# Change in volume per atom and distance to the site's neighbours for point defects in crystals that contain nitrogen

Listed here are 11 point defects in crystals that contain nitrogen with their change in volume per atom and distance to the site's neighbours. All values were calculated with PBE in the unnamed code.

| crystal | crystal structure | defect | change in volume (%) | mean distance to neighbours (Å) |
|---|---|---|---|---|
| Sn3N4 | P31c | C-doped, cell of 28 atoms | 0.72 | 2.1222 |
| Ti3Si3N8 | P-6 | B-doped, cell of 42 atoms | -1.60 | 1.6317 |
| YGa2N3 | P3m1 | Al-doped, cell of 24 atoms | -0.80 | 1.9680 |
| TaNbN2 | Imm2 | 12.5% B | 1.81 | 2.2501 |
| In2AsN | R3m | 12.5% Cd, −2% biaxial strain in the (0001) plane | 0.53 | 2.3610 |
| ScAlIn2N4 | P-42m | 6.25% Cd | 0.14 | 2.2466 |
| NbMoN2 | P3m1 | Ta-doped, cell of 32 atoms | 0.04 | 2.2500 |
| TiNb4N5 | I4/mmm | W-doped, cell of 50 atoms | -0.21 | 2.1968 |
| Zr2Hf3N5 | R-3m | Sc-doped, cell of 30 atoms | -0.41 | 2.2795 |
| HfN | rock salt | S-doped, cell of 54 atoms | 1.73 | 2.4493 |
| ZrSi2N4 | Pm | 12.5% O | -1.02 | 1.6302 |

At 2.4493 Å, the distance to the site's neighbours of S-doped HfN is the largest in the table, while ZrSi2N4 with 12.5% O has the smallest, 1.6302 Å. Crystals with a larger change in volume per atom mostly have a larger distance to the site's neighbours as well. This does not hold for C-doped Sn3N4 and Sc-doped Zr2Hf3N5. The change in volume per atom of C-doped Sn3N4 is larger (0.72 % against -0.41 %), while its distance to the site's neighbours is smaller (2.1222 Å against 2.2795 Å).